**Computed Young's modulus, elastic constant C44 and transverse speed of sound for crystals that contain platinum**

Here we have 9 crystals that contain platinum, and for each one the table lists the Young's modulus, elastic constant C44 and transverse speed of sound, all calculated with PET-OMat-S in UPET.

```
crystal                Young's modulus (GPa)  C44 (GPa)  transverse speed of sound (km/s)
MnFe4Ni3Pt2 (P4mm)                     227.0      116.0                              2.78
Zn3Pt2 (P6_3/mmc)                       52.0       32.6                              1.29
HfPtSi (half-Heusler)                  195.7       83.7                              2.51
Sc2V2CuPt (P4/mmm)                      88.3       62.1                              2.10
AlPt (P2_13)                           194.8       71.1                              2.43
Al3NiPt (P3m1)                         193.4       79.0                              3.22
Al4Pt3Rh (R3)                          196.6       74.8                              2.56
Co3Pt (Cu3Au type)                     234.7      139.6                              2.81
Cd2Pt (antifluorite)                    32.5       12.3                              1.05
```

If we look down the transverse speed of sound column, Al3NiPt has the highest transverse speed of sound, 3.22 km/s, while Cd2Pt has the lowest transverse speed of sound, 1.05 km/s. Broadly, crystals with a higher transverse speed of sound also have a higher elastic constant C44, though not every pair follows this. One exception is Al3NiPt against MnFe4Ni3Pt2: Al3NiPt has the higher transverse speed of sound (3.22 km/s against 2.78 km/s), yet its elastic constant C44 is lower, 79.0 GPa against 116.0 GPa.